Below are lattice parameter a, minimum optical phonon frequency and maximum zone-centre phonon frequency without LO shift of 7 crystals of space group P4/mmm that contain selenium. All values were calculated with PBEsol using CP2K 2026.2.

| crystal | a (Å) | min. optical phonon at Γ (cm⁻¹) | max. phonon at Γ, no LO shift (cm⁻¹) |
|---|---|---|---|
| GePbTeSe | 4.3652 | -126 | 113.33 |
| SbSe3 | 2.9122 | 41 | 115.92 |
| GeSnTeSe | 4.3002 | -115 | 116.73 |
| CuGeTeSe | 3.8612 | -149 | 148.99 |
| PtGeTeSe | 3.9162 | -77 | 191.26 |
| Cd2SeS | 3.9207 | 51 | 199.34 |
| LaTiSeO2 | 4.0323 | -143 | 407.06 |

No clear relation between minimum optical phonon frequency and lattice parameter a appears in this table. GePbTeSe has the largest lattice parameter a in the table, 4.3652 Å, and SbSe3 the smallest, 2.9122 Å. Averaged over the 4 crystals that contain tellurium, the lattice parameter a is 4.1107 Å. The remaining entries average 3.6217 Å. Where the phonon table shows a negative frequency, read it as imaginary. The structure in that form is not stable.